## Calculated mean nearest-neighbour distance and density of crystals of space group I4/mmm

The values in the table below are the mean nearest-neighbour distance and density of 12 crystals of space group I4/mmm, calculated with MACE-MPA-0 using MACE 0.3.16. The column with the mean atomic mass needs no calculation, as it is fixed by the formula.

| crystal | mean nearest-neighbour distance (Å) | mean atomic mass (u) | density (g/cm³) |
|---|---|---|---|
| Ag | 2.88 | 108 | 9.8 |
| Al4In | 2.87 | 45 | 4.0 |
| Hg4Pd5 | 2.81 | 148 | 13.6 |
| Re3Mo | 2.79 | 164 | 17.6 |
| NbPd7 | 2.77 | 105 | 11.2 |
| BaBe2Sb2 | 2.75 | 80 | 5.4 |
| LaAu2Ge2 | 2.74 | 136 | 10.5 |
| YPd2Si2 | 2.55 | 72 | 6.9 |
| Gd2SeO2 | 2.47 | 85 | 7.6 |
| CoNi2Ge6 | 2.47 | 68 | 7.2 |
| Ba2TiO4 | 2.22 | 55 | 5.8 |
| NaCuO | 2.03 | 34 | 3.6 |

The density and the mean atomic mass broadly go together here, so that a higher density usually comes with a higher mean atomic mass. CoNi2Ge6 and BaBe2Sb2 go against the trend. With a density of 7.2 g/cm³, CoNi2Ge6 lies above BaBe2Sb2 at 5.4 g/cm³, while its mean atomic mass is lower, at 68 u against 80 u.

BaBe2Sb2 has the heavier atoms, yet it is less dense than CoNi2Ge6. This follows from its larger volume per atom, 24.47 Å³ against 15.74 Å³, since density is simply mean atomic mass over volume per atom. The 3 crystals that contain oxygen have a mean density of 5.7 g/cm³, while the others average 9.6 g/cm³.